Values for electron affinity and minimum direct gap of 10 films that contain zinc come from PBE calculations run in CP2K. All structures had been relaxed with PBEsol before these runs.

```
crystal           crystal structure    film  electron affinity (eV)  minimum direct gap (eV)
K2ZnCdBi2(11-20)              P-6m2   4.8 Å                     2.5                     1.01
Mg3Zn2O5(110)                I4/mmm   6.4 Å                     2.8                     2.65
ZnCd2Te2S(11-20)               P3m1   4.3 Å                     3.2                     2.31
ZnSiN2(100)                  Pna2_1   5.2 Å                     3.2                     2.65
MgZnO2(010)                      Cm   8.2 Å                     3.5                     2.13
ZnP2(001)                  P4_32_12   9.2 Å                     3.6                     1.71
ZnSb(010)                      Pbca   3.8 Å                     3.6                     1.34
ZnCdSeS(11-20)                 P3m1   6.1 Å                     3.8                     2.14
ZnWO4(001)                     P2/c   9.8 Å                     4.8                     3.13
ZnCdO2(11-20)                   R3m  10.1 Å                     5.0                     0.71
```

At 3.13 eV, the minimum direct gap of ZnWO4(001) is the largest here. The minimum direct gap of ZnCdO2(11-20), 0.71 eV, is the smallest. There is no clear relation between the electron affinity and the minimum direct gap in this table.